The table below collects the calculated mean nearest-neighbour distance and density of 11 crystals of four elements, obtained with LDA in CP2K 2026.2. The mean atomic mass in the table is not a result of the calculations but follows from the formula.

```
crystal            mean atomic mass (u)  mean nearest-neighbour distance (Å)  density (g/cm³)
Al3B3SbN5 (Amm2)                   25.4                               1.6219             3.48
InB3AsN3 (Pmm2)                    33.0                               1.5447             3.03
AlGa3In2N6 (Cm)                    45.8                               1.9389             6.18
Ca6SnBiN2 (Fm-3m)                  59.6                               2.5988             4.48
Zn4TeSeS2 (Cm)                     66.5                               2.3595             5.14
AlIn4As3P2 (Cm)                    77.3                               2.4947             5.06
Ge2As2Te4S (R3m)                   93.1                               2.7460             6.11
GaInTeSe2 (P3m1)                   94.0                               2.6980             6.45
MgZnCd2Te4 (Pm)                   103.1                               2.6986             5.39
SiGeSnPb (Pmm2)                   106.7                               2.5360             6.50
MgHg2Te2S (Imm2)                  118.8                               2.6487             6.58
```

Broadly, the mean atomic mass and the mean nearest-neighbour distance move in the same direction: the higher the one, the larger the other, with some exceptions. One exception is SiGeSnPb: its mean atomic mass is higher than that of Ge2As2Te4S (106.7 u against 93.1 u), yet its mean nearest-neighbour distance, 2.5360 Å, is smaller than that of Ge2As2Te4S, 2.7460 Å. A further exception is found for AlIn4As3P2 and Ca6SnBiN2. AlIn4As3P2 has the higher mean atomic mass (77.3 u against 59.6 u), yet its mean nearest-neighbour distance of 2.4947 Å is smaller than the 2.5988 Å of Ca6SnBiN2. Across the table, the mean nearest-neighbour distance is largest for Ge2As2Te4S (2.7460 Å) and smallest for InB3AsN3 (1.5447 Å). As with any calculations of this type, they do not establish that all of these crystals can be made, and some exist only on paper.